**Computed maximum atomic spin moment and lattice parameter b of crystals of space group P2/m that contain sulfur**

The maximum atomic spin moment and lattice parameter b shown here for 12 crystals of space group P2/m that contain sulfur were obtained by calculation, with rev-vdW-DF2 as the method and VASP 6.6.1 as the program.

```
crystal,max. spin moment of an atom (μB),b (Å)
NbFeS4,0.899,3.323
MnSeS,2.737,3.346
TiCrS4,2.202,3.353
VPtTe2S2,1.400,3.377
Mn2TeSeS2,2.795,3.383
MnTeS,2.794,3.394
NbCrSe2S2,2.397,3.399
VPtS4,1.102,3.421
MnPtS4,2.776,3.469
CrPtS4,2.495,3.498
HfVTe2S2,1.234,3.516
HfCrTe2S2,2.602,3.603
```

The maximum atomic spin moment spans from 0.899 μB for NbFeS4 up to 2.795 μB for Mn2TeSeS2. Knowing the maximum atomic spin moment of a crystal in this table tells us little about its lattice parameter b. Averaged over the 3 crystals that contain vanadium, the maximum atomic spin moment comes to 1.245 μB. For the remaining crystals the mean is 2.411 μB.